For 9 elemental crystals, we calculated elastic constant C44, transverse speed of sound, Poisson's ratio and elastic constant C11 with AM05 in VASP. The results are in the table.

```
crystal,structure,C44 (GPa),transverse speed of sound (km/s),Poisson's ratio,C11 (GPa)
Au,fcc,37.0,1.1,0.43,191.8
Si,diamond,74.3,5.2,0.23,156.6
Sn,I4/mmm,15.3,1.3,0.39,61.1
C,diamond,578.5,12.2,0.08,1072.3
Ru,fcc,271.5,4.0,0.26,521.4
Ru,hcp,213.5,4.2,0.24,644.7
Ge,diamond,57.1,3.0,0.21,112.2
Ag,fcc,54.3,1.8,0.36,139.6
Ti,fcc,59.9,2.8,0.35,138.7
```

The transverse speed of sound and the Poisson's ratio mostly run against each other: a higher transverse speed of sound usually means a lower Poisson's ratio. Ru (hcp) is an exception. Its transverse speed of sound is higher than that of Ge (4.2 km/s against 3.0 km/s), but its Poisson's ratio is higher (0.24 against 0.21).